Consider the 9 crystals that contain silicon in the table below, whose densities of states near the Fermi level have been obtained from LAK calculations run in VASP. The calculations were done on structures relaxed beforehand with a separate method, r2SCAN. The mean atomic mass is fixed by the formula, so it is not among the calculated results.

| crystal | structure | DOS within 0.2 eV of the Fermi level (states/eV per atom) | mean atomic mass (u) |
|---|---|---|---|
| BaSi2 | CdI2 type | 0.25 | 64.5 |
| Nb2SiC | R-3m | 0.58 | 56.5 |
| Si7Sn3 | I-4m2 | 0.08 | 55.3 |
| CoSi | CsCl type | 0.11 | 43.5 |
| ZrTi3Si4 | Pmmm | 0.48 | 43.4 |
| MoSiC2 | R3m | 0.34 | 37.0 |
| NbSi4C5 | R3m | 0.29 | 26.5 |
| Si3C2 | Imm2 | 0.30 | 21.7 |
| SiC | Pmma | 0.19 | 20.0 |

Of all the crystals in the table, Nb2SiC has the highest density of states near the Fermi level, 0.58 states/eV per atom, and Si7Sn3 the lowest, 0.08 states/eV per atom. If we compare the density of states near the Fermi level with the mean atomic mass, no clear pattern emerges from these crystals.